### Calculated bulk modulus and transverse speed of sound for a set of crystals that contain tungsten

The table lists the bulk modulus and transverse speed of sound of 16 crystals that contain tungsten, calculated at the PBEsol level with the unnamed plane-wave code.

```
crystal          structure  bulk modulus (GPa)  transverse speed of sound (km/s)
TaIrWMo              F-43m                 295                              2.28
NbWMo2               F-43m                 267                              3.10
VWC                 Pmn2_1                 306                              3.74
TaW7                 P-4m2                 304                              2.64
Zr2TaWN2              P4mm                 170                              2.47
TiWSiC                Pmm2                 209                              2.96
NbWMo2                P2/m                 266                              3.10
Cs2WCl6              Fm-3m                  12                              1.22
TiWGe2                P4mm                 173                              3.02
Ta3W5                Im-3m                 279                              2.43
TiCuRuW               P4mm                 226                              2.86
AlCuW                 Imma                 218                              3.40
InWO3     cubic perovskite                 219                              3.23
TaW2                I4/mmm                 283                              2.62
W2MoSi6               C222                 230                              4.25
ZrW                   Cmmm                 180                              1.96
```

The bulk modulus ranges from 12 GPa for Cs2WCl6 to 306 GPa for VWC. Within this table, no clear relation between the transverse speed of sound and the bulk modulus is apparent.

It should be borne in mind that such calculations do not indicate whether every crystal listed can be made. Some are known only on paper.